**Nitrogen vacancies in crystals that contain nitrogen and their calculated outward shift of the neighbours, defect formation energy and maximum shift of a host atom**

The following table presents calculated values of the outward shift of the neighbours, defect formation energy and maximum shift of a host atom for 14 nitrogen vacancies in crystals that contain nitrogen. The calculations were performed in the unnamed plane-wave code with PBE.

```
crystal     crystal structure                                               defect  mean outward shift of neighbours (Å)  defect formation energy (eV)  max. shift of a host atom (Å)
Ge5SnN8                    Pm            N vacancy (site 5 of 8), cell of 27 atoms                                 −0.12                           0.9                           0.16
TaWN2                    Imm2   N vacancy (next to 2 Ta and 4 W), cell of 31 atoms                                 −0.02                           1.0                           0.05
W2MoN3                   P3m1            N vacancy (site 5 of 6), cell of 47 atoms                                 −0.11                           1.3                           0.14
WN                   wurtzite                          N vacancy, cell of 35 atoms                                 −0.10                           1.3                           0.17
W3Mo5N8                    Cm            N vacancy (site 6 of 6), cell of 31 atoms                                  0.02                           1.6                           0.14
Zn2GeSnN4                  Pc            N vacancy (site 1 of 4), cell of 31 atoms                                  0.04                           1.7                           0.24
SrLiN                P4_2/mmc                          N vacancy, cell of 23 atoms                                  0.12                           2.2                           0.13
AlGaIn2N4                 I-4                          N vacancy, cell of 31 atoms                                  0.02                           2.4                           0.24
HfTi3CN3                  R3m            N vacancy (site 3 of 3), cell of 31 atoms                                  0.09                           2.5                           0.09
Y2Sc3N5                I4/mmm   N vacancy (next to 1 Sc and 5 Y), cell of 49 atoms                                  0.08                           3.0                           0.13
Al2PN                    P3m1                          N vacancy, cell of 35 atoms                                  0.07                           3.4                           0.46
Zr3TiN2                  Amm2  N vacancy (next to 2 Ti and 4 Zr), cell of 23 atoms                                  0.06                           4.0                           0.14
Si3Ge2SnN8                 Pm            N vacancy (site 8 of 8), cell of 27 atoms                                  0.01                           5.0                           0.04
Si5GeN8                    Pm            N vacancy (site 3 of 8), cell of 41 atoms                                 −0.09                           5.1                           0.22
```

Of the crystals in the table, the N vacancy in Al2PN has the largest maximum shift of a host atom (0.46 Å) and the N vacancy in Si3Ge2SnN8 the smallest (0.04 Å). For the crystals considered here, the maximum shift of a host atom and the outward shift of the neighbours vary largely independently of each other. Each defect is taken to be neutral, and its energy is calculated for the exchange of atoms with the pure elements.